### Progress table: band gap and surface energy of films that contain lead

So far I have finished 10 films that contain lead. The table shows their band gap and surface energy, all calculated with PBEsol in VASP.

```
crystal          crystal structure    film  band gap (eV)  surface energy (J/m²)
Pb6TeSe2S3(100)               C2/m   6.4 Å           0.00                    0.6
PbI2(001)                   rutile  11.8 Å           1.84                    0.2
Ti3Pb(0001)               P6_3/mmc   7.1 Å           0.00                    1.7
Sn3PbO8(010)                  Cmmm   6.8 Å           0.67                    0.9
SiGe2Pb(11-20)                 R3m   6.3 Å           0.00                    0.6
SiSn2Pb(11-20)                 R3m   4.5 Å           0.00                    0.5
Pb3Te2Se(10-10)              P-3m1  11.6 Å           0.39                    0.4
SnPb4Te5(11-20)               R-3m   4.5 Å           0.94                    0.3
PbS(001)                 rock salt   8.9 Å           0.87                    0.3
CdPb3Te4(100)                 C2/m  21.9 Å           0.60                    0.4
```

I see a general tendency for a higher surface energy to go with a smaller band gap. I note an exception in Sn3PbO8(010) compared with SiSn2Pb(11-20): its surface energy is higher (0.9 J/m² versus 0.5 J/m²), while its band gap is larger (0.67 eV versus 0.00 eV). Ti3Pb(0001) comes out with the highest surface energy in the table, 1.7 J/m², while the lowest surface energy, 0.2 J/m², belongs to PbI2(001).